Below you'll find minimum direct gaps of 9 crystals that contain oxygen, as calculated with PBEsol in Elk 10.4.9. Structures came from an earlier relaxation with r2SCAN. Keep in mind that the mean atomic mass is simply worked out from the formula.

| crystal | structure | minimum direct gap (eV) | mean atomic mass (u) |
|---|---|---|---|
| SnO2 | Pbcn | 1.26 | 50 |
| SnO2 | Fd-3m | 1.60 | 50 |
| SrTiO3 | I4/mcm | 1.88 | 37 |
| SrZn2O3 | Immm | 1.89 | 44 |
| TaAgO3 | R-3c | 1.95 | 67 |
| MgZnO2 | P-6m2 | 1.96 | 30 |
| La2O3 | P-3m1 | 3.87 | 65 |
| SrCaHf2O6 | Imm2 | 4.04 | 58 |
| MgO | rock salt | 4.76 | 20 |

MgO has the largest minimum direct gap here (4.76 eV), and SnO2 (Pbcn) the smallest (1.26 eV). There's no obvious connection between minimum direct gap and mean atomic mass in these numbers.